The table below lists the defect formation energy and maximum shift of a host atom of 10 point defects in crystals that contain tin, as calculated with PET-MAD-S 1.6 in UPET.

```
crystal     crystal structure                                                                   defect  defect formation energy (eV)  max. shift of a host atom (Å)
NbSnS2               P6_3/mmc                                      Sn-on-Nb antisite, cell of 32 atoms                         4.743                            0.1
AgPd2Sn                P4/mmm                                        He interstitial, cell of 33 atoms                         2.775                            0.2
Al4Cu4PdSn                 Cm  Al-on-Cu antisite (next to 4 Al, 3 Cu, 1 Pd and 2 Sn), cell of 30 atoms                         0.602                            0.1
Sn3Te2Se                P-3m1                                        Te interstitial, cell of 25 atoms                         2.249                            0.7
HfSnTe4                  Imma                     Te vacancy (next to 1 Hf and 2 Sn), cell of 23 atoms                         0.528                            0.4
CdSn3Se4                 R-3m                        Cd-on-Sn antisite (site 2 of 2), cell of 32 atoms                        -0.395                            0.1
Si5GeSnC5                  Cm                               Si vacancy (site 2 of 5), cell of 35 atoms                         4.444                            0.5
PtSn3SeS7                 R3m                                      Pt-on-Sn antisite, cell of 24 atoms                        -0.006                            0.2
Si5Ge2SnC4                 Cm                               Si vacancy (site 2 of 5), cell of 23 atoms                         0.183                            1.8
Sn4Te3SeS4                R3m                                      Sn-on-Te antisite, cell of 24 atoms                         0.678                            0.2
```

There is no obvious connection here between maximum shift of a host atom and defect formation energy.

Defect energies here refer to neutral defects, where atoms are exchanged with the pure elements.